Below are the longitudinal speed of sound, minimum optical phonon frequency and bulk modulus of 18 crystals of space group C2/m. All values come from PET-OMat-S calculations run in UPET.

```
crystal,longitudinal speed of sound (km/s),min. optical phonon at Γ (cm⁻¹),bulk modulus (GPa)
W3Mo5N8,7.4,88.4,349.6
Ta3VC4,6.5,50.3,296.8
TaNbV2C4,7.8,118.8,281.2
CoNi2B3,7.6,135.9,269.0
Ta6C5,5.7,125.5,262.8
Hf6CN5,5.8,103.6,251.3
Zr5C2N3,7.9,173.6,232.2
Sc4AlN5,9.7,184.9,199.2
TaCo5,5.2,124.4,188.5
FeNi6,5.7,133.8,169.7
Co3NiPd2O6,6.0,105.2,168.9
Co7Rh,5.5,103.3,164.6
Fe5Co2,5.7,118.1,154.3
FeCo2Pt3,4.2,84.1,143.4
TiTaAl6,6.7,144.5,118.0
Co3AuSn4,4.0,63.8,106.7
Ge6Te2Se3S,3.3,-123.5,28.4
LiPSe2,3.1,58.3,18.3
```

Of all the crystals listed, Sc4AlN5 has the highest longitudinal speed of sound at 9.7 km/s, while LiPSe2 has the lowest at 3.1 km/s. The bulk modulus and the longitudinal speed of sound mostly move together here. A crystal with a higher bulk modulus usually also has a higher longitudinal speed of sound. The trend does not hold for Ta3VC4 and Sc4AlN5. The bulk modulus is 296.8 GPa for Ta3VC4 and 199.2 GPa for Sc4AlN5, while the longitudinal speed of sound is 6.5 km/s for Ta3VC4, which is lower than the 9.7 km/s of Sc4AlN5. Among the 4 crystals that contain nitrogen, the mean longitudinal speed of sound comes to 7.7 km/s. The other crystals reach a mean of 5.5 km/s.

Keep in mind when reading the phonon table that a negative frequency is really an imaginary one, and it signals that this form of the structure is not stable.